### Crystals of space group R-3m that contain tin: bulk modulus, minimum optical phonon frequency and elastic constant C11

For 13 crystals of space group R-3m that contain tin, the bulk modulus, minimum optical phonon frequency and elastic constant C11 were calculated at the SevenNet-l3i5 level using SevenNet 0.13.0. The results are collected in the following table. The mean atomic mass follows from the formula alone and is not computed.

```json
[
  {"crystal": "Ni3SnPbS2", "bulk modulus (GPa)": 58.8, "mean atomic mass (u)": 80.9, "min. optical phonon at Γ (cm⁻¹)": 55.92, "C11 (GPa)": 99},
  {"crystal": "Ti4AlMo2Sn", "bulk modulus (GPa)": 147.3, "mean atomic mass (u)": 66.1, "min. optical phonon at Γ (cm⁻¹)": 79.65, "C11 (GPa)": 179},
  {"crystal": "Fe6SiSn", "bulk modulus (GPa)": 158.2, "mean atomic mass (u)": 60.2, "min. optical phonon at Γ (cm⁻¹)": 97.55, "C11 (GPa)": 260},
  {"crystal": "Li4In2SnPb", "bulk modulus (GPa)": 30.1, "mean atomic mass (u)": 72.9, "min. optical phonon at Γ (cm⁻¹)": 33.36, "C11 (GPa)": 43},
  {"crystal": "TiSn3S8", "bulk modulus (GPa)": 37.7, "mean atomic mass (u)": 55.0, "min. optical phonon at Γ (cm⁻¹)": 51.97, "C11 (GPa)": 67},
  {"crystal": "GeSnS2", "bulk modulus (GPa)": 59.0, "mean atomic mass (u)": 63.9, "min. optical phonon at Γ (cm⁻¹)": -106.85, "C11 (GPa)": 94},
  {"crystal": "Fe3SnPb", "bulk modulus (GPa)": 89.8, "mean atomic mass (u)": 98.7, "min. optical phonon at Γ (cm⁻¹)": 46.24, "C11 (GPa)": 153},
  {"crystal": "Ge3Sn3N8", "bulk modulus (GPa)": 180.5, "mean atomic mass (u)": 49.0, "min. optical phonon at Γ (cm⁻¹)": 60.81, "C11 (GPa)": 317},
  {"crystal": "Sn5Te2S3", "bulk modulus (GPa)": 49.6, "mean atomic mass (u)": 94.5, "min. optical phonon at Γ (cm⁻¹)": -79.56, "C11 (GPa)": 70},
  {"crystal": "Li4Cd2SnPb", "bulk modulus (GPa)": 31.3, "mean atomic mass (u)": 72.3, "min. optical phonon at Γ (cm⁻¹)": 15.90, "C11 (GPa)": 48},
  {"crystal": "Sn2CO", "bulk modulus (GPa)": 110.7, "mean atomic mass (u)": 66.4, "min. optical phonon at Γ (cm⁻¹)": -285.30, "C11 (GPa)": 176},
  {"crystal": "Li4Mg2SnPb", "bulk modulus (GPa)": 34.9, "mean atomic mass (u)": 50.3, "min. optical phonon at Γ (cm⁻¹)": 41.32, "C11 (GPa)": 58},
  {"crystal": "Ti4AlW2Sn", "bulk modulus (GPa)": 151.6, "mean atomic mass (u)": 88.1, "min. optical phonon at Γ (cm⁻¹)": 65.86, "C11 (GPa)": 193}
]
```

The elastic constant C11 and the bulk modulus tend to rise together: where the elastic constant C11 is higher, the bulk modulus is usually higher too. Compare Ni3SnPbS2 and GeSnS2: the elastic constant C11 is 99 GPa for Ni3SnPbS2 and 94 GPa for GeSnS2, so Ni3SnPbS2 has the higher elastic constant C11. Its bulk modulus, however, is lower: 58.8 GPa against 59.0 GPa. The bulk modulus is highest for Ge3Sn3N8 and lowest for Li4In2SnPb, at 180.5 GPa and 30.1 GPa respectively. Averaged over the 3 crystals that contain lithium, the bulk modulus is 32.1 GPa, compared with 104.3 GPa for the remaining crystals. Negative entries in the phonon table are to be read as imaginary frequencies. An imaginary frequency indicates that the structure, as given, is not stable.